Using Quantum ESPRESSO 7.5 with WC, we computed maximum zone-centre phonon frequency without LO shift, minimum optical phonon frequency, volume per atom and density for 6 crystals that contain nitrogen. The values follow.

```json
[
  {"crystal": "ScInN2", "structure": "P4/mmm", "max. phonon at Γ, no LO shift (cm⁻¹)": 508.1, "min. optical phonon at Γ (cm⁻¹)": 150.0, "volume per atom (Å³)": 11.98, "density (g/cm³)": 6.508},
  {"crystal": "YScN2", "structure": "P4/mmm", "max. phonon at Γ, no LO shift (cm⁻¹)": 526.8, "min. optical phonon at Γ (cm⁻¹)": -172.5, "volume per atom (Å³)": 12.88, "density (g/cm³)": 5.217},
  {"crystal": "Sc3InN4", "structure": "Pm-3m", "max. phonon at Γ, no LO shift (cm⁻¹)": 529.5, "min. optical phonon at Γ (cm⁻¹)": 158.2, "volume per atom (Å³)": 11.56, "density (g/cm³)": 5.487},
  {"crystal": "InN", "structure": "wurtzite", "max. phonon at Γ, no LO shift (cm⁻¹)": 559.5, "min. optical phonon at Γ (cm⁻¹)": 83.3, "volume per atom (Å³)": 15.46, "density (g/cm³)": 6.917},
  {"crystal": "GaInN2", "structure": "P3m1", "max. phonon at Γ, no LO shift (cm⁻¹)": 644.4, "min. optical phonon at Γ (cm⁻¹)": 104.4, "volume per atom (Å³)": 13.41, "density (g/cm³)": 6.582},
  {"crystal": "NaN3", "structure": "R-3m", "max. phonon at Γ, no LO shift (cm⁻¹)": 2190.0, "min. optical phonon at Γ (cm⁻¹)": 123.3, "volume per atom (Å³)": 14.92, "density (g/cm³)": 1.808}
]
```

Crystals whose volume per atom is larger tend to have a higher maximum zone-centre phonon frequency without LO shift as well. This does not hold for ScInN2 and Sc3InN4. Although ScInN2 has the larger volume per atom (11.98 Å³ against 11.56 Å³), its maximum zone-centre phonon frequency without LO shift of 508.1 cm⁻¹ is lower than the 529.5 cm⁻¹ of Sc3InN4.

Mean volume per atom: 12.14 Å³ for the 3 crystals that contain scandium, 14.60 Å³ for the others. With 15.46 Å³, InN tops the table in volume per atom. At the bottom is Sc3InN4, with 11.56 Å³.

Negative frequencies in the table denote imaginary modes, so the structure is not stable in this form.